Calculated mean nearest-neighbour distance, surface energy and band gap of films with (111) faces that contain platinum

The table lists the mean nearest-neighbour distance, surface energy and band gap of 6 films with (111) faces that contain platinum, calculated with r2SCAN in VASP 6.6.1.

| crystal | crystal structure | film | mean nearest-neighbour distance (Å) | surface energy (J/m²) | band gap (eV) |
|---|---|---|---|---|---|
| Cu3Pt(111) | Cu3Au type | 6.4 Å | 2.570 | 1.61 | 0.00 |
| CdPt3(111) | Cu3Au type | 11.5 Å | 2.799 | 1.35 | 0.00 |
| HgPt3(111) | Cu3Au type | 11.5 Å | 2.810 | 1.13 | 0.00 |
| K2PtBr6(111) | Fm-3m | 18.3 Å | 2.723 | 0.08 | 1.46 |
| Cs2PtI6(111) | Fm-3m | 6.5 Å | 2.977 | 0.08 | 1.24 |
| Rb2PtI6(111) | Fm-3m | 6.4 Å | 2.936 | 0.07 | 1.15 |

A higher surface energy tends to go with a smaller band gap, although not in every case. Take K2PtBr6(111) and Rb2PtI6(111). The surface energy of K2PtBr6(111) is higher, 0.08 J/m² against 0.07 J/m², but its band gap, 1.46 eV, is larger than that of Rb2PtI6(111), 1.15 eV.